The table covers 14 crystals of space group P4/mmm. Its columns give the elastic constant C12 and volume per atom, as calculated with MACE-MPA-0 in MACE 0.3.16.

```
crystal	C12 (GPa)	volume per atom (Å³)
FeSn2	39.5	20.5
Gd2Al4Ga4Co	32.6	18.3
CaNbSO2	100.7	16.1
TiPbSO2	127.2	15.7
FeAuPd6	140.8	15.4
BaSr2Hf3O9	83.9	14.4
V3Zn8Pt	110.8	14.3
TaCo2Ru	234.7	13.1
V13Ni3	162.9	12.9
Al2NiCu	128.6	12.5
MnFe2Ni9	154.2	11.3
NbAlC2	161.2	11.0
ZrCrN2	170.7	10.7
SrHfAl2O6	146.0	10.3
```

Of the crystals in the table, FeSn2 has the largest volume per atom, at 20.5 Å³. SrHfAl2O6 has the smallest, at 10.3 Å³. Crystals with a larger volume per atom mostly have a lower elastic constant C12. TaCo2Ru goes against this tendency when set beside SrHfAl2O6. Its volume per atom is larger (13.1 Å³ against 10.3 Å³). Its elastic constant C12 is higher (234.7 GPa against 146.0 GPa).